Calculated maximum zone-centre phonon frequency without LO shift, volume per atom and minimum optical phonon frequency for crystals that contain lanthanum

Here you find calculated maximum zone-centre phonon frequency without LO shift, volume per atom and minimum optical phonon frequency for 10 crystals that contain lanthanum. The method is PBE, and the program is CP2K.

```
crystal              max. phonon at Γ, no LO shift (cm⁻¹)  volume per atom (Å³)  min. optical phonon at Γ (cm⁻¹)
K2LaScTe4 (C2/m)                                    199.1                36.539                            58.36
LaNi2 (cubic Laves)                                 211.1                17.007                           101.46
RbLaCl4 (R-3m)                                      236.0                32.941                            47.25
LaMoGe3 (P6_3/mmc)                                  266.5                20.433                            59.38
La2AlPtSn2 (Imm2)                                   315.3                27.270                           -29.92
La2AlPtGe2 (Imm2)                                   333.6                23.879                            43.42
LaPd2Si2 (I4/mmm)                                   358.6                18.621                           101.93
LaClO (P4/nmm)                                      464.0                20.073                           105.22
LaScO3 (P3m1)                                       574.2                14.282                           123.45
LaYAl2O6 (R32)                                      729.6                10.820                           -76.84
```

The volume per atom is largest for K2LaScTe4 (36.539 Å³) and smallest for LaYAl2O6 (10.820 Å³). As a rule, a higher maximum zone-centre phonon frequency without LO shift comes with a smaller volume per atom. There may be exceptions. Compare La2AlPtGe2 (maximum zone-centre phonon frequency without LO shift 333.6 cm⁻¹, volume per atom 23.879 Å³) with LaNi2 (maximum zone-centre phonon frequency without LO shift 211.1 cm⁻¹, volume per atom 17.007 Å³). La2AlPtGe2 has the higher maximum zone-centre phonon frequency without LO shift, yet the larger volume per atom. Take the 3 crystals that contain oxygen. On average, their volume per atom is 15.058 Å³. The other crystals average 25.241 Å³. Negative entries in the phonon table are imaginary frequencies. If one appears, the structure is not stable as given.